### Crystals of space group P-6m2: densities of states near the Fermi level

I ran LDA (VWN) calculations in FLEUR MaX-R8.1 on 9 crystals of space group P-6m2, and the table below collects their densities of states near the Fermi level. All calculations start from structures relaxed with rev-vdW-DF2. The mean atomic mass needs no calculation. It is fixed by the formula.

```
crystal  mean atomic mass (u)  DOS within 0.2 eV of the Fermi level (states/eV per atom)
ZnSiN2                   30.4                                                        0.4
TaReS4                   82.6                                                        0.7
WPCl                     83.4                                                        0.7
TiMoTe4                 109.0                                                        0.4
WAsBr                   112.9                                                        0.8
MoSnTe4                 120.8                                                        0.4
TaCrTe4                 123.9                                                        0.9
TaMoTe4                 131.2                                                        0.5
TaWTe4                  145.9                                                        0.6
```

Replacing one element by the next in its group does not move the density of states near the Fermi level in a single direction: TaCrTe4 0.9 states/eV per atom, TaMoTe4 0.5 states/eV per atom, TaWTe4 0.6 states/eV per atom. In this table, the density of states near the Fermi level and the mean atomic mass show no clear relation. The 3 crystals that contain molybdenum have a mean density of states near the Fermi level of 0.4 states/eV per atom. The others average 0.7 states/eV per atom.